Table of density and volume per atom for crystals of space group Cmmm that contain oxygen

For 17 crystals of space group Cmmm that contain oxygen, we calculated the density and volume per atom with SevenNet-l3i5 in SevenNet, and the results are listed in the table. One column is not a result of the calculations at all: the mean atomic mass is given by the formula.

\begin{tabular}{lrrr}
\hline
crystal & density (g/cm³) & mean atomic mass (u) & volume per atom (Å³) \\
\hline
ZrSnO4 & 5.82 & 45.7 & 13.02 \\
Si3GeO8 & 4.70 & 23.7 & 8.39 \\
LaTaO4 & 7.04 & 64.0 & 15.08 \\
HfTi2TaO8 & 6.94 & 48.6 & 11.63 \\
LiGaO2 & 3.88 & 27.2 & 11.62 \\
ZnHgO2 & 7.73 & 74.5 & 16.00 \\
NaLiTa2O6 & 6.77 & 48.8 & 11.96 \\
TiNbO4 & 4.93 & 34.1 & 11.48 \\
GeSnO4 & 6.34 & 42.6 & 11.15 \\
Sc4TeSeO4 & 4.63 & 45.0 & 16.17 \\
Ti3GeO8 & 4.55 & 28.7 & 10.47 \\
SnSiO4 & 5.75 & 35.1 & 10.15 \\
Ti3SnO8 & 4.83 & 32.5 & 11.19 \\
HfSi2SnO8 & 6.49 & 40.1 & 10.26 \\
VSnO4 & 5.66 & 38.9 & 11.43 \\
TiVO4 & 4.29 & 27.1 & 10.50 \\
NbSiO4 & 5.11 & 30.8 & 10.03 \\
\hline
\end{tabular}

The density runs from 3.88 g/cm³ for LiGaO2 up to 7.73 g/cm³ for ZnHgO2. You will see that mean atomic mass and density tend to rise together: where the mean atomic mass is higher, the density is mostly higher as well.

Sc4TeSeO4 and SnSiO4 run against this: Sc4TeSeO4 has the higher mean atomic mass (45.0 u against 35.1 u), yet its density is lower (4.63 g/cm³ against 5.75 g/cm³). Sc4TeSeO4 is less dense than SnSiO4 even though its atoms are heavier. The reason is that they take up more room, with a volume per atom of 16.17 Å³ against 10.15 Å³. Density is mean atomic mass over volume per atom, so the extra volume more than offsets the extra mass.